The volume per atom, density and band gap of crystals of three elements

For 11 crystals of three elements, we calculated the volume per atom, density and band gap with LDA, using CP2K 2026.2. The results are collected in the table that follows. The mean atomic mass was not computed in the calculations but derived from the formula.

| crystal | volume per atom (Å³) | density (g/cm³) | band gap (eV) | mean atomic mass (u) |
|---|---|---|---|---|
| InCuI4 (P-3m1) | 30.78 | 6.17 | 0.00 | 114.33 |
| GaIn3Sb4 (P-43m) | 32.23 | 5.80 | 0.00 | 112.65 |
| Zr3GeSn2 (Cm) | 20.76 | 7.78 | 0.00 | 97.29 |
| Cd3HgS4 (P-4m2) | 24.49 | 5.64 | 0.43 | 83.26 |
| AlAgSe2 (P-4m2) | 23.51 | 5.17 | 0.61 | 73.20 |
| ScInCu2 (Heusler) | 15.30 | 7.78 | 0.00 | 71.72 |
| NaAgO (half-Heusler) | 13.89 | 5.85 | 0.00 | 48.95 |
| ScGa5N6 (P3m1) | 11.66 | 5.67 | 2.12 | 39.80 |
| Co2NiSi6 (I4/mmm) | 12.29 | 5.18 | 0.00 | 38.34 |
| NiSi3P4 (I-42m) | 16.83 | 3.29 | 0.26 | 33.36 |
| Sc3AlN4 (I4/mmm) | 10.29 | 4.40 | 0.17 | 27.23 |

Of the crystals in the table, 3 contain indium. Their mean density is 6.58 g/cm³, against 5.37 g/cm³ for the others. Crystals with a higher mean atomic mass tend to have a higher density as well. Compare GaIn3Sb4 and ScInCu2: the mean atomic mass is higher for GaIn3Sb4 (112.65 u, against 71.72 u), while the density is lower (5.80 g/cm³, against 7.78 g/cm³). Heavier atoms would normally point to a higher density, but GaIn3Sb4 is less dense than ScInCu2 all the same. Its atoms simply take up more space, 32.23 Å³ each rather than 15.30 Å³.